**Table of effective hole mass, formation energy and mean nearest-neighbour distance for crystals of space group C2/c**

Listed below are 14 crystals of space group C2/c. Their effective hole mass, formation energy and mean nearest-neighbour distance were calculated in VASP 6.6.1 with PBEsol. Mean atomic mass follows from the formula, not from the calculations.

| crystal | hole mass (mₑ) | formation energy (eV/atom) | mean nearest-neighbour distance (Å) | mean atomic mass (u) |
|---|---|---|---|---|
| SiO2 | 2.92 | −2.8630 | 1.615 | 20.0 |
| AlCuSi2O6 | 4.41 | −2.5051 | 1.655 | 24.3 |
| MgGeO3 | 2.03 | −2.2531 | 1.805 | 29.0 |
| ScInSi2O7 | 2.62 | −2.8070 | 1.720 | 29.8 |
| YAl2N3 | 0.48 | −1.3151 | 2.046 | 30.8 |
| AlGa2N3 | 0.63 | −0.5746 | 2.060 | 34.7 |
| LuYSi2O7 | 2.59 | −3.3206 | 1.743 | 39.3 |
| Ca2In2O5 | 0.67 | −2.1442 | 2.149 | 43.3 |
| AlInS2 | 0.50 | −0.7985 | 2.432 | 51.5 |
| CeSnO4 | 2.00 | −2.5725 | 2.081 | 53.8 |
| LuNbO4 | 1.74 | −3.2468 | 1.946 | 55.3 |
| Ta2O5 | 3.87 | −2.9110 | 1.899 | 63.1 |
| CeHfO4 | 1.83 | −3.5535 | 2.075 | 63.8 |
| PdAs2 | 0.20 | −0.2849 | 2.425 | 85.4 |

Mostly, a crystal with a larger mean nearest-neighbour distance has a smaller effective hole mass. Ca2In2O5 and YAl2N3 go against this. Ca2In2O5 has the larger mean nearest-neighbour distance (2.149 Å against 2.046 Å) but a larger effective hole mass (0.67 mₑ against 0.48 mₑ). Mean nearest-neighbour distance ranges from 1.615 Å for SiO2 to 2.432 Å for AlInS2.